Table of effective hole mass and minimum direct gap for crystals that contain germanium

I computed the effective hole mass and minimum direct gap of 7 crystals that contain germanium at the PBE level with PySCF 2.15.1, and the table below summarizes the values. Prior to these calculations, the crystal structures were relaxed with PBEsol. The mean atomic mass in the table is not a result of the calculations but follows directly from the chemical formula.

```
crystal     structure  mean atomic mass (u)  hole mass (mₑ)  minimum direct gap (eV)
Si2Ge           P-3m1                    43           0.181                    1.252
Ge6Te2Se3S         Cm                    80           0.094                    0.334
ZrGeO4           Cmmm                    38           1.740                    1.306
GeTe              R3m                   100           0.124                    0.464
CsGeBrCl2      P4/mmm                    71           0.052                    0.359
SiGeSn2O8        Cmmm                    39           1.505                    1.283
Cs2GePbI6       Fm-3m                   131           0.064                    0.698
```

The effective hole mass and the minimum direct gap mostly rise together in this table: a larger effective hole mass usually goes with a larger minimum direct gap. This does not hold for Ge6Te2Se3S and CsGeBrCl2. Although the effective hole mass of Ge6Te2Se3S is larger (0.094 mₑ compared with 0.052 mₑ), its minimum direct gap of 0.334 eV is smaller than the 0.359 eV of CsGeBrCl2. The effective hole mass ranges from 0.052 mₑ for CsGeBrCl2 to 1.740 mₑ for ZrGeO4.